**Density of states near the Fermi level and Fermi velocity of crystals of three elements**

The following table brings together 10 crystals of three elements, with density of states near the Fermi level and Fermi velocity for each, as calculated with WC in the program FLEUR. These calculations started from structures already relaxed with r2SCAN.

| crystal | structure | DOS within 0.2 eV of the Fermi level (states/eV per atom) | mean Fermi velocity (×10⁵ m/s) |
|---|---|---|---|
| Ti2AlCu | Pmmm | 0.99 | 3.06 |
| TiNbN2 | P-6m2 | 0.64 | 2.37 |
| TaWC2 | Pmm2 | 0.63 | 3.64 |
| Ti2AlW | P4/mmm | 0.61 | 3.83 |
| Li2HgBi | F-43m | 0.60 | 5.12 |
| ScInAu2 | Heusler | 0.46 | 7.22 |
| Li2InPd | F-43m | 0.37 | 8.83 |
| MnCo2Sn | Heusler | 0.35 | 5.14 |
| Cu2NF | P-4m2 | 0.33 | 3.51 |
| SrAgO2 | P4/mmm | 0.16 | 7.98 |

As a rule, crystals with a higher Fermi velocity here have a lower density of states near the Fermi level, though the pattern is not without exceptions. Not every crystal follows suit. Although Li2HgBi exceeds Cu2NF in Fermi velocity, with 5.12 ×10⁵ m/s against 3.51 ×10⁵ m/s, its density of states near the Fermi level of 0.60 states/eV per atom is higher than that of Cu2NF, which is 0.33 states/eV per atom.